For this exercise we took 12 cadmium vacancies and calculated their maximum shift of a host atom, defect formation energy and outward shift of the neighbours with PET-OMat-S, using UPET. The results are in the table.

| crystal | crystal structure | defect | max. shift of a host atom (Å) | defect formation energy (eV) | mean outward shift of neighbours (Å) |
|---|---|---|---|---|---|
| CdSe | wurtzite | Cd vacancy, cell of 35 atoms | 0.169 | 3.0 | -0.163 |
| Cd5HgSeS5 | P31m | Cd vacancy (next to 4 S), cell of 35 atoms | 0.183 | 3.5 | -0.102 |
| Cd4Hg2Se5S | P3m1 | Cd vacancy (site 4 of 4), cell of 35 atoms | 0.252 | 3.0 | -0.166 |
| HgCdTe2 | P3m1 | Cd vacancy, cell of 35 atoms | 0.276 | 2.0 | -0.242 |
| Cd8TeSe7 | Cm | Cd vacancy (site 7 of 8), cell of 31 atoms | 0.214 | 3.0 | -0.098 |
| ZnCd2Hg2S5 | Cm | Cd vacancy (site 1 of 2), cell of 49 atoms | 0.265 | 3.0 | -0.151 |
| In2CdS4 | spinel | Cd vacancy, cell of 27 atoms | 0.041 | 3.7 | -0.001 |
| ZnCd3Se3S | R3m | Cd vacancy, cell of 31 atoms | 0.233 | 3.2 | -0.161 |
| Zn3Cd4SeS6 | R3m | Cd vacancy (site 1 of 4), cell of 41 atoms | 0.166 | 3.4 | -0.163 |
| MgCd2S3 | P3m1 | Cd vacancy (site 1 of 2), cell of 23 atoms | 0.128 | 4.0 | -0.023 |
| ZnCd5Te5S | P3m1 | Cd vacancy (site 4 of 5), cell of 35 atoms | 0.320 | 2.5 | 0.079 |
| Cd3HgSeS3 | P3m1 | Cd vacancy (site 1 of 3), cell of 31 atoms | 0.154 | 3.7 | -0.020 |

Looking down the maximum shift of a host atom column, we found the largest value for the Cd vacancy in ZnCd5Te5S (0.320 Å) and the smallest for the Cd vacancy in In2CdS4 (0.041 Å). Next we compared the defect formation energy with the maximum shift of a host atom. Crystals with a higher defect formation energy mostly had a smaller maximum shift of a host atom, though not in every case.

Not all crystals followed this. Compared with the Cd vacancy in CdSe, the Cd vacancy in ZnCd3Se3S had a higher defect formation energy, 3.2 eV against 3.0 eV, and still a larger maximum shift of a host atom, 0.233 Å against 0.169 Å. The mean maximum shift of a host atom was 0.270 Å for the 3 crystals that contain tellurium and 0.177 Å for all the others. All defects were treated as neutral, and their energies were given for atoms exchanged with the pure elements.